Computed band gap, volume per atom and maximum zone-centre phonon frequency without LO shift across crystals that contain selenium

For this screening we calculated the band gap, volume per atom and maximum zone-centre phonon frequency without LO shift of 9 crystals that contain selenium using r2SCAN as implemented in the unnamed code, and the results are collected in the table. Mean atomic masses are included for reference. They come from the formulas, not from the calculations.

| crystal | structure | band gap (eV) | mean atomic mass (u) | volume per atom (Å³) | max. phonon at Γ, no LO shift (cm⁻¹) |
|---|---|---|---|---|---|
| CdSnPb2Se4 | R3m | 0.55 | 120.18 | 27.232 | 160 |
| Cd5HgTe4Se2 | P3m1 | 0.41 | 119.25 | 33.106 | 185 |
| InSe | Pnnm | 1.26 | 96.90 | 27.700 | 235 |
| GaIn3Se4 | Cmmm | 0.00 | 91.26 | 24.439 | 147 |
| BeCd4Se5 | I-4 | 1.49 | 85.35 | 25.976 | 435 |
| MgCd2Se2S | I-4m2 | 1.85 | 73.19 | 26.790 | 310 |
| Sc4Se3S | Pm-3m | 0.00 | 56.10 | 19.691 | 257 |
| LiAl3As2Se2 | P-4m2 | 2.26 | 49.46 | 22.974 | 411 |
| SeO2 | P2_12_12_1 | 3.79 | 36.99 | 15.225 | 975 |

- The maximum zone-centre phonon frequency without LO shift spans from 147 cm⁻¹ for GaIn3Se4 up to 975 cm⁻¹ for SeO2.
- Crystals with a larger band gap mostly have a higher maximum zone-centre phonon frequency without LO shift as well, though the trend is not strict.
- Not every crystal fits, though. CdSnPb2Se4 has a band gap of 0.55 eV against 0.00 eV for Sc4Se3S, but its maximum zone-centre phonon frequency without LO shift, at 160 cm⁻¹, is lower than the 257 cm⁻¹ of Sc4Se3S.